## Elastic constant C12, density and volume per atom across crystals that contain calcium

The table below lists elastic constant C12, density and volume per atom for 15 crystals that contain calcium, all calculated with PET-MAD-S 1.6 in UPET.

```
crystal       structure  C12 (GPa)  density (g/cm³)  volume per atom (Å³)
Ca2WMoO8            I-4         67            5.190                  13.0
Ca3AsCl3          Pm-3m         12            2.635                  27.1
Ca3AsF3           Pm-3m         16            2.714                  22.0
CaCd2SbP           P3m1         36            5.432                  25.5
SrCaCd4Sb4        P-3m1         28            5.932                  29.8
Ca3TeC            Pm-3m         23            3.466                  24.9
Ca2AsF            P-3m1         17            3.034                  23.8
CaBi3        Cu3Au type         48            9.040                  30.6
CaHgH3              R3c         43            5.761                  14.0
Ca3Hf3Si2C2       P-4m2         45            6.346                  19.3
Ca3AsBr3          Pm-3m         10            3.472                  29.7
NaCaLaCl6          P312         21            2.660                  28.8
CaZrPd4Bi2         R-3m         77            9.825                  20.6
CaPd          CsCl type         49            5.671                  21.4
Rb2CaZnBr6        Fm-3m         18            3.879                  32.4
```

On the whole, crystals with a higher elastic constant C12 also have a higher density, though not every pair follows this. Ca2WMoO8 and SrCaCd4Sb4 don't fit this. The elastic constant C12 of Ca2WMoO8 is higher (67 GPa vs. 28 GPa), but its density of 5.190 g/cm³ is lower than the 5.932 g/cm³ of SrCaCd4Sb4. Same story for NaCaLaCl6 versus Ca3AsBr3. The elastic constant C12 of NaCaLaCl6 is higher, 21 GPa compared with 10 GPa, but its density is lower, at 2.660 g/cm³ against 3.472 g/cm³ for Ca3AsBr3.

One caveat: calculations of this type can't tell whether all of these crystals can be made, and some are only on paper.